# Birefringence, minimum optical phonon frequency and refractive index of crystals that contain potassium

The birefringence, minimum optical phonon frequency and refractive index of 11 crystals that contain potassium are collected here. Each value is the result of a calculation with PBEsol in the unnamed code.

```
crystal                   birefringence, extraordinary less ordinary index  min. optical phonon at Γ (cm⁻¹)  long-wavelength refractive index
ThK2F6 (P-62m)                                                       0.043                            58.55                               1.5
K3NaTe2O8 (P-3m1)                                                    0.023                           -50.04                               1.7
K3TaO8 (I-42m)                                                       0.011                            27.17                               1.7
KMgF3 (cubic perovskite)                                             0.000                           142.40                               1.5
K2NaAlF6 (Fm-3m)                                                     0.000                            39.62                               1.4
K2BrCl (P4/mmm)                                                     -0.003                            48.02                               1.6
K2HF (P4/mmm)                                                       -0.010                            91.85                               1.6
K2MgH4 (I4/mmm)                                                     -0.032                           111.69                               1.8
K2GaInS4 (I-4)                                                      -0.081                            56.50                               2.2
KLuS2 (R-3m)                                                        -0.316                            99.75                               2.3
KNbO3 (R-3)                                                         -0.353                           114.27                               2.0
```

The birefringence is highest for ThK2F6, at 0.043, and lowest for KNbO3, at -0.353. There is a broad trend in the table. A higher birefringence tends to go with a lower refractive index, though not in every case. K3NaTe2O8 and KMgF3 go against this. Although K3NaTe2O8 has the higher birefringence of the two (0.023 and 0.000), its refractive index of 1.7 is higher than the 1.5 of KMgF3. The tendency also fails for K3TaO8 and K2BrCl. With 0.011 against -0.003, K3TaO8 has the higher birefringence, but its refractive index is higher: 1.7 compared with 1.6 for K2BrCl. Read a negative frequency in the table as an imaginary one. Its presence means this form of the structure is not stable.